## A table of mean nearest-neighbour distance and transverse speed of sound for crystals that contain lithium

To get a feel for how such data can be read, we start from a table of 6 crystals that contain lithium. Their mean nearest-neighbour distance and transverse speed of sound were calculated with PBE+D3(BJ) in GPAW. The mean atomic mass is listed only for comparison, since it can be found from the formula without any calculation.

```
crystal,structure,mean atomic mass (u),mean nearest-neighbour distance (Å),transverse speed of sound (km/s)
Li5GaTeN2,P4/mmm,29,2.086,2.7
LiBeP,P4/nmm,16,2.303,4.9
LiCl,rock salt,21,2.517,3.5
LiBiSCl2,Cmcm,64,2.534,2.1
LiBr,rock salt,43,2.693,2.4
LiI,rock salt,67,2.932,2.0
```

The crystal that comes first by transverse speed of sound comes last by mean atomic mass, and this reversal holds all the way through the table. Reading down the column, we find that the transverse speed of sound is highest for LiBeP, at 4.9 km/s, and lowest for LiI, at 2.0 km/s.